### A table of Debye temperature and Poisson's ratio for crystals of three elements

Using HSE06 in the unnamed code, we obtained the Debye temperature and Poisson's ratio of 8 crystals of three elements. The table shows them.

| crystal | structure | elastic Debye temperature (K) | Poisson's ratio |
|---|---|---|---|
| ZrCdN2 | P3m1 | 427.3 | 0.3361 |
| TaNb2N3 | R32 | 738.1 | 0.2095 |
| WSiGe | I4mm | 560.9 | 0.1621 |
| CoIr2Sn3 | Cmmm | 337.8 | 0.2791 |
| ZrNiGe2 | P4/nmm | 400.0 | 0.2648 |
| InNi4Ge3 | Im-3m | 204.6 | 0.4395 |
| Nb2Al3Ni | P6_3/mmc | 597.0 | 0.2126 |
| Ti2Co3Ir3 | R-3m | 488.1 | 0.2552 |

TaNb2N3 has the highest Debye temperature, 738.1 K. InNi4Ge3 has the lowest Debye temperature, 204.6 K. Poisson's ratio and Debye temperature mostly run in opposite directions. A higher Poisson's ratio usually comes with a lower Debye temperature. ZrCdN2 and CoIr2Sn3 go against this trend. The Poisson's ratio of ZrCdN2 is higher (0.3361 against 0.2791). Yet its Debye temperature is higher: 427.3 K against 337.8 K.